A comparison of band gap and formation energy across crystals that contain magnesium

The following table gives calculated values of band gap and formation energy for 13 crystals that contain magnesium. All values were obtained with HSE06 in the unnamed plane-wave code.

| crystal | structure | band gap (eV) | formation energy (eV/atom) |
|---|---|---|---|
| MgCdPb2N4 | I-4 | 0.3 | 0.45 |
| MgCdPb2P4 | I-4 | 0.7 | -0.07 |
| Mg2SiGeAs4 | I-4 | 1.9 | -0.38 |
| Y3Mg2Sn | P-3m1 | 0.0 | -0.41 |
| BaMgIn3 | I-4m2 | 0.0 | -0.44 |
| MgAg2GeSe4 | I-4 | 1.6 | -0.58 |
| MgAl4As4Se | R3m | 2.0 | -0.76 |
| Mg2AlCuSe4 | I-42m | 2.7 | -1.10 |
| Mg2ZnCd2S5 | Imm2 | 3.1 | -1.13 |
| Mg5CdSe6 | Cm | 3.2 | -1.30 |
| Mg6SeS5 | P-62m | 4.2 | -1.53 |
| MgMnW2O8 | P-1 | 3.3 | -2.31 |
| Mg2V2O7 | C2/m | 4.2 | -2.63 |

The formation energy and the band gap move in opposite directions in most cases, though not in every pair of crystals. MgCdPb2P4 departs from this trend. Its formation energy is higher than that of BaMgIn3 (-0.07 eV/atom against -0.44 eV/atom), yet its band gap is larger (0.7 eV against 0.0 eV).

Calculations of this kind do not establish whether all of these crystals can be made, and some of them exist only on paper.